**Calculated ionisation energy, electron affinity and band gap for a set of sheets that contain chlorine**

The following table reports calculated values of the ionisation energy, electron affinity and band gap for 9 sheets that contain chlorine, obtained at the r2SCAN level in VASP 6.6.1. The crystal structures used here had previously been relaxed with PBE+D3(BJ).

```
crystal            form  ionisation energy (eV)  electron affinity (eV)  band gap (eV)
VCl3       single layer                   6.548                     6.0            0.6
VClO           2 layers                   5.577                     5.4            0.1
MgCdCl4    single layer                   8.296                     3.4            4.9
MgCl2          4 layers                   8.443                     1.9            6.6
LiGaCl4        3 layers                   8.151                     4.3            3.8
CdCl2          4 layers                   8.328                     4.1            4.3
ZrTiN2Cl2      2 layers                   6.907                     5.5            1.4
ZrNCl      single layer                   6.941                     4.7            2.2
AlClO          3 layers                   8.243                     1.6            6.7
```

The ionisation energy spans the range from 5.577 eV for VClO to 8.443 eV for MgCl2. In most of these crystals a larger band gap is matched by a higher ionisation energy, although this holds as a tendency rather than a rule. One pair that goes against it is AlClO and CdCl2. Although AlClO has the larger band gap, 6.7 eV compared with 4.3 eV, its ionisation energy of 8.243 eV is lower than the 8.328 eV of CdCl2.